## Poisson's ratio, bulk modulus and longitudinal speed of sound of crystals of space group F-43m

The table below lists 17 crystals of space group F-43m with their Poisson's ratio, bulk modulus and longitudinal speed of sound, all calculated with PET-OMat-S in UPET 0.3.1. Whether every one of these crystals can be made is not something these calculations can answer. Some exist only as calculated structures.

```json
[
  {"crystal": "CoW2Si", "Poisson's ratio": 0.394, "bulk modulus (GPa)": 243, "longitudinal speed of sound (km/s)": 4.843},
  {"crystal": "TiCo4W", "Poisson's ratio": 0.263, "bulk modulus (GPa)": 214, "longitudinal speed of sound (km/s)": 5.902},
  {"crystal": "TaMnAlNi", "Poisson's ratio": 0.343, "bulk modulus (GPa)": 192, "longitudinal speed of sound (km/s)": 5.318},
  {"crystal": "Ni4SiGeO8", "Poisson's ratio": 0.289, "bulk modulus (GPa)": 182, "longitudinal speed of sound (km/s)": 7.375},
  {"crystal": "TiNbAlMo", "Poisson's ratio": 0.387, "bulk modulus (GPa)": 160, "longitudinal speed of sound (km/s)": 5.666},
  {"crystal": "MgTi4CoO8", "Poisson's ratio": 0.318, "bulk modulus (GPa)": 145, "longitudinal speed of sound (km/s)": 7.235},
  {"crystal": "Fe2CoPb", "Poisson's ratio": 0.328, "bulk modulus (GPa)": 116, "longitudinal speed of sound (km/s)": 3.981},
  {"crystal": "ZnCo4CuS8", "Poisson's ratio": 0.333, "bulk modulus (GPa)": 101, "longitudinal speed of sound (km/s)": 5.677},
  {"crystal": "CaMgCo4S8", "Poisson's ratio": 0.346, "bulk modulus (GPa)": 88, "longitudinal speed of sound (km/s)": 5.872},
  {"crystal": "LaCeCu4", "Poisson's ratio": 0.393, "bulk modulus (GPa)": 75, "longitudinal speed of sound (km/s)": 3.443},
  {"crystal": "YMgCdAu", "Poisson's ratio": 0.366, "bulk modulus (GPa)": 67, "longitudinal speed of sound (km/s)": 3.409},
  {"crystal": "LiInPtPb", "Poisson's ratio": 0.420, "bulk modulus (GPa)": 62, "longitudinal speed of sound (km/s)": 2.643},
  {"crystal": "TiCuPbH6", "Poisson's ratio": 0.336, "bulk modulus (GPa)": 61, "longitudinal speed of sound (km/s)": 4.098},
  {"crystal": "MgScTlAg", "Poisson's ratio": 0.310, "bulk modulus (GPa)": 61, "longitudinal speed of sound (km/s)": 3.572},
  {"crystal": "GdMgFe4", "Poisson's ratio": 0.177, "bulk modulus (GPa)": 58, "longitudinal speed of sound (km/s)": 4.029},
  {"crystal": "AlGa6InSb8", "Poisson's ratio": 0.235, "bulk modulus (GPa)": 41, "longitudinal speed of sound (km/s)": 3.845},
  {"crystal": "CsRbSnBr6", "Poisson's ratio": 0.289, "bulk modulus (GPa)": 8, "longitudinal speed of sound (km/s)": 1.803}
]
```

Among these crystals, CoW2Si has the highest bulk modulus, at 243 GPa, and CsRbSnBr6 the lowest bulk modulus, at 8 GPa. Crystals with a higher longitudinal speed of sound mostly have a higher bulk modulus as well, although this is a tendency rather than a strict rule. Not every pair follows this. Although MgTi4CoO8 has a higher longitudinal speed of sound than CoW2Si (7.235 km/s against 4.843 km/s), its bulk modulus is lower (145 GPa against 243 GPa). The 6 crystals that contain cobalt have a mean bulk modulus of 151 GPa, while the others have a mean of 88 GPa.